# The minimum direct gaps of crystals of four elements

The table below lists the calculated minimum direct gaps of 9 crystals of four elements, obtained with PBE in GPAW 26.7.0 with local orbitals. Only the mean atomic mass is not computed here. It is fixed by the formula of each crystal.

| crystal | structure | mean atomic mass (u) | minimum direct gap (eV) |
|---|---|---|---|
| YBe2N2Cl | P-6m2 | 28.4 | 1.436 |
| SiGeN2O | Cc | 28.9 | 3.540 |
| HfZn4SnO8 | P2/m | 49.1 | 1.503 |
| Na2SbH2I | Pm | 49.4 | 0.962 |
| ZrTiPb2O6 | Pmm2 | 64.9 | 2.265 |
| ZnCdTeSe | P3m1 | 96.1 | 0.682 |
| MgCd2Te2Se | P3m1 | 97.2 | 0.511 |
| BeCdHgTe3 | P3m1 | 117.5 | 0.343 |
| Mg2Hg3Te4S | Cm | 119.3 | 0.203 |

Broadly, crystals with a higher mean atomic mass tend to have a smaller minimum direct gap. ZrTiPb2O6 does not fit this tendency: its mean atomic mass is higher than that of YBe2N2Cl (64.9 u against 28.4 u), yet its minimum direct gap is larger (2.265 eV against 1.436 eV).